### Calculated density of states near the Fermi level and net spin moment per atom for crystals that contain tantalum

We use VASP with rSCAN to calculate the density of states near the Fermi level and net spin moment per atom of 6 crystals that contain tantalum. The table shows the results. For the geometry, we rely on a prior relaxation with PBE. We do not calculate the mean atomic mass. We take it from the formula of each crystal.

| crystal | mean atomic mass (u) | DOS within 0.2 eV of the Fermi level (states/eV per atom) | net moment per atom (μB) |
|---|---|---|---|
| TaFePb2O6 (Pmm2) | 74.72 | 0.083 | 0.5 |
| Ba2TaFeO6 (P4/mmm) | 60.74 | 0.140 | 0.5 |
| ScTaFe3Pt3 (P-4m2) | 122.34 | 0.396 | 0.7 |
| TiTaO4 (Cmmm) | 48.80 | 0.470 | 0.1 |
| Ta3Mn3Al2 (R3m) | 95.20 | 0.591 | 0.8 |
| TiTaNi4 (F-43m) | 77.26 | 1.099 | 0.3 |

The net spin moment per atom and the mean atomic mass mostly rise together: a larger net spin moment per atom usually comes with a higher mean atomic mass. The trend breaks for Ba2TaFeO6 and TiTaNi4. Although the net spin moment per atom of Ba2TaFeO6 is larger (0.5 μB, compared with 0.3 μB for TiTaNi4), the mean atomic mass of Ba2TaFeO6 is lower (60.74 u, compared with 77.26 u).

Ta3Mn3Al2 has the largest net spin moment per atom in the table (0.8 μB), and TiTaO4 has the smallest net spin moment per atom (0.1 μB). For the net spin moment per atom, we find a mean of 0.4 μB among the 3 crystals that contain oxygen and a mean of 0.6 μB among the others.